The table below lists the mean nearest-neighbour distance and density of 13 crystals of space group P6_3/mmc, as calculated with PBE in VASP 6.6.1. It should be kept in mind that the mean atomic mass follows from the composition and was not calculated.

| crystal | mean atomic mass (u) | mean nearest-neighbour distance (Å) | density (g/cm³) |
|---|---|---|---|
| CrSi | 40.0 | 2.33 | 3.8 |
| CrB2 | 24.5 | 1.86 | 5.2 |
| Cu3Pt2 | 116.2 | 2.52 | 11.9 |
| VB2 | 24.2 | 1.88 | 4.8 |
| TiCr2 | 50.6 | 2.53 | 6.3 |
| RuGe | 86.8 | 2.43 | 7.6 |
| SrAgAs | 90.1 | 2.89 | 5.9 |
| Ti2AlN | 34.2 | 2.27 | 4.3 |
| HfSi | 103.3 | 2.62 | 7.2 |
| CsCuBr3 | 87.2 | 2.86 | 4.5 |
| LiHg3 | 152.2 | 3.02 | 11.2 |
| BaIn2As2 | 103.4 | 2.89 | 5.5 |
| Ti3SiB2 | 32.2 | 2.30 | 4.1 |

A tendency is apparent: where the density is higher, the mean atomic mass is usually higher as well. This does not hold for VB2 and CrSi. The density is 4.8 g/cm³ for VB2 and 3.8 g/cm³ for CrSi, whereas the mean atomic mass is 24.2 u for VB2 and 40.0 u for CrSi, so that the mean atomic mass of VB2 is lower. Density is mean atomic mass over volume per atom, so CrSi can be less dense than VB2 while having heavier atoms. Its volume per atom of 17.359 Å³, against 8.375 Å³ for VB2, explains the difference. The highest density in the table belongs to Cu3Pt2 (11.9 g/cm³). The lowest belongs to CrSi (3.8 g/cm³).